The table lists the substitution energy and maximum atomic spin moment of 8 iron-doped crystals that contain nitrogen, which we calculate with r2SCAN in VASP.

| crystal | crystal structure | defect | substitution energy (eV) | max. spin moment of an atom (μB) |
|---|---|---|---|---|
| Sr3CrN3 | P6_3/m | Fe-doped, cell of 28 atoms | 1.03 | 2.0 |
| NbN | WC type | Fe-doped, cell of 36 atoms | 2.77 | 3.0 |
| TiCrN2 | P4/mmm | Fe-doped, cell of 32 atoms | 0.99 | 3.3 |
| Ti2VN3 | I4/mmm | Fe-doped, cell of 30 atoms | 1.23 | 3.3 |
| MoN | P6_3/mmc | Fe-doped, cell of 32 atoms | 0.85 | 3.4 |
| AlN | zinc blende | Fe-doped, cell of 54 atoms | 3.61 | 3.9 |
| InN | wurtzite | Fe-doped, cell of 36 atoms | 0.60 | 3.9 |
| GaN | wurtzite | Fe-doped, cell of 48 atoms | 1.62 | 3.9 |

We find no clear link between substitution energy and maximum atomic spin moment here. Fe-doped InN gives the lowest substitution energy we find in this table, 0.60 eV, while Fe-doped AlN gives the highest substitution energy, 3.61 eV.

The defects carry no charge, and the energies assume exchange of atoms with the pure elements.